The table lists band gap, electron affinity and ionisation energy for 10 films that contain phosphorus, calculated with RPBE in SIESTA 5.4.2. The input structures are PBE relaxed structures.

| crystal | crystal structure | film | band gap (eV) | electron affinity (eV) | ionisation energy (eV) |
|---|---|---|---|---|---|
| In5AsP4(100) | Imm2 | 6.4 Å | 0.75 | 4.2 | 4.9 |
| Ga2In3As2P3(100) | Imm2 | 4.1 Å | 1.38 | 3.6 | 5.0 |
| AlGa4P5(100) | I-4m2 | 3.9 Å | 2.06 | 3.4 | 5.5 |
| Ga2AsP(11-20) | R3m | 4.0 Å | 1.96 | 3.2 | 5.2 |
| BP(10-10) | wurtzite | 13.9 Å | 0.59 | 4.3 | 4.9 |
| AlB2P3(11-20) | P3m1 | 3.4 Å | 1.53 | 3.9 | 5.4 |
| GaAlP2(11-20) | R3m | 7.8 Å | 1.42 | 4.0 | 5.4 |
| Al5As4P(100) | Imm2 | 4.0 Å | 2.11 | 3.4 | 5.5 |
| AlGaPN(11-20) | P3m1 | 8.9 Å | 0.70 | 4.2 | 4.9 |
| La2ZnP2Te(11-20) | P-6m2 | 4.6 Å | 1.29 | 3.3 | 4.6 |

BP(10-10) has the largest electron affinity at 4.3 eV. Ga2AsP(11-20) has the smallest electron affinity at 3.2 eV. Band gap tends to be smaller where electron affinity is larger. Compare AlB2P3(11-20) and La2ZnP2Te(11-20). AlB2P3(11-20) has a larger electron affinity (3.9 eV vs 3.3 eV), but its band gap is larger: 1.53 eV vs 1.29 eV.